We take 17 crystals that contain selenium and compare their minimum optical phonon frequencies, calculated with MACE-MPA-0 using MACE. No calculation is needed for the mean atomic mass, since the formula fixes it.

| crystal | structure | min. optical phonon at Γ (cm⁻¹) | mean atomic mass (u) |
|---|---|---|---|
| Ge5Te2SeS2 | I4mm | -110.3 | 76 |
| AlInSe3 | C2/m | -41.9 | 76 |
| Na3Li2Ag3Se4 | Cm | 26.5 | 60 |
| Si2GeSnSe8 | P3 | -87.5 | 73 |
| FeSe2 | Pnnm | 113.1 | 71 |
| LiInSe2 | I-42d | 60.4 | 70 |
| KHf2BiSe6 | P4/mmm | -74.4 | 108 |
| Pb2TeSe | P3m1 | 27.5 | 155 |
| InAgHg2Se4 | Cm | 18.2 | 117 |
| CdSnSeS | R3m | 62.8 | 86 |
| HfSe2 | Pca2_1 | 43.7 | 112 |
| Sc2GaInSe6 | R3 | 42.3 | 75 |
| TaNbSe5 | Pmm2 | -60.3 | 96 |
| NaLaHf2Se6 | Amm2 | -45.1 | 99 |
| KSe3Cl | R3m | -37.4 | 62 |
| GeP2Se4 | I-4m2 | -236.7 | 64 |
| Al2SeO2 | I4/mmm | -136.7 | 33 |

The highest minimum optical phonon frequency belongs to FeSe2, at 113.1 cm⁻¹, and the lowest minimum optical phonon frequency to GeP2Se4, at -236.7 cm⁻¹. There is no clear pattern between mean atomic mass and minimum optical phonon frequency across these crystals. Split the table: the 3 crystals that contain germanium average -144.8 cm⁻¹ in minimum optical phonon frequency, the remaining ones -0.1 cm⁻¹. The mean atomic mass barely separates Ge5Te2SeS2 (76 u) from Sc2GaInSe6 (75 u). The minimum optical phonon frequency does: -110.3 cm⁻¹ against 42.3 cm⁻¹.

We write imaginary phonon frequencies as negative numbers in this table. So a negative entry says the structure is not stable in the form shown.